Oxygen interstitials: defect formation energy and maximum shift of a host atom

The table lists 11 oxygen interstitials with their defect formation energy and maximum shift of a host atom, calculated with SevenNet-l3i5+D3(BJ) in SevenNet 0.13.0.

```
crystal     crystal structure                            defect  defect formation energy (eV)  max. shift of a host atom (Å)
HfO2                   Pca2_1  O interstitial, cell of 25 atoms                          7.64                            0.7
AlGaO3                    R-3  O interstitial, cell of 41 atoms                          2.94                            0.7
NaLiTaNbO6                 R3  O interstitial, cell of 41 atoms                          1.48                            0.6
Ag5IO6                   R-3c  O interstitial, cell of 25 atoms                          1.30                            0.9
LaHf2AgO6              Pmn2_1  O interstitial, cell of 41 atoms                          1.16                            0.7
Ge3N4                    P31c  O interstitial, cell of 29 atoms                          0.98                            0.3
CsBr                rock salt  O interstitial, cell of 33 atoms                          0.98                            0.6
ScInN2                 P4/mmm  O interstitial, cell of 33 atoms                          0.67                            0.5
Se                     P3_121  O interstitial, cell of 28 atoms                         -0.09                            0.5
B6P                      R-3m  O interstitial, cell of 29 atoms                         -1.74                            0.4
Al2SbAs                   R3m  O interstitial, cell of 29 atoms                         -2.41                            0.6
```

The O interstitial in HfO2 has the highest defect formation energy (7.64 eV) and the O interstitial in Al2SbAs the lowest defect formation energy (-2.41 eV). Where the maximum shift of a host atom is larger, the defect formation energy is mostly higher too.

Against the tendency, the defect formation energy of the O interstitial in Al2SbAs is lower than that of the O interstitial in Ge3N4 (-2.41 eV against 0.98 eV), although the O interstitial in Al2SbAs has the larger maximum shift of a host atom (0.6 Å against 0.3 Å). Mean defect formation energy: 2.90 eV for the 5 crystals that contain oxygen, -0.27 eV for all others.

Only neutral defects were considered, and atoms were taken as exchanged with the pure elements.